### Summary of mean nearest-neighbour distance, minimum optical phonon frequency, minimum direct gap and maximum zone-centre phonon frequency without LO shift across crystals that contain strontium

This table holds mean nearest-neighbour distance, minimum optical phonon frequency, minimum direct gap and maximum zone-centre phonon frequency without LO shift of 10 crystals that contain strontium, each computed with PBEsol using GPAW.

```
crystal,structure,mean nearest-neighbour distance (Å),min. optical phonon at Γ (cm⁻¹),minimum direct gap (eV),"max. phonon at Γ, no LO shift (cm⁻¹)"
SrF2,fluorite,2.50,215.2,6.971,284
SrClF,P4/nmm,2.67,104.2,5.738,309
CsSrCl3,Cmcm,2.97,36.8,5.317,228
SrZnF4,P4/mmm,2.28,-95.4,4.144,421
SrZrTiPbO6,F-43m,2.14,-142.4,2.519,832
Sr4SeS3,Pm-3m,3.02,75.2,2.255,201
SrAlGaSe4,P4/nbm,2.53,47.6,1.962,396
SrBiAsO6,P312,1.97,108.3,1.920,644
SrAg4Se2I2,P4/mmm,2.74,-47.8,0.927,200
SrAgP,P6_3/mmc,2.76,78.4,0.191,252
```

The minimum direct gap is largest for SrF2 and smallest for SrAgP, at 6.971 eV and 0.191 eV. The maximum zone-centre phonon frequency without LO shift and the minimum direct gap show no clear relation in this table. The 3 crystals that contain fluorine have a mean minimum direct gap of 5.618 eV. The others average 2.156 eV. Where the table gives a negative frequency, the mode is imaginary. This form of the structure is thus not stable.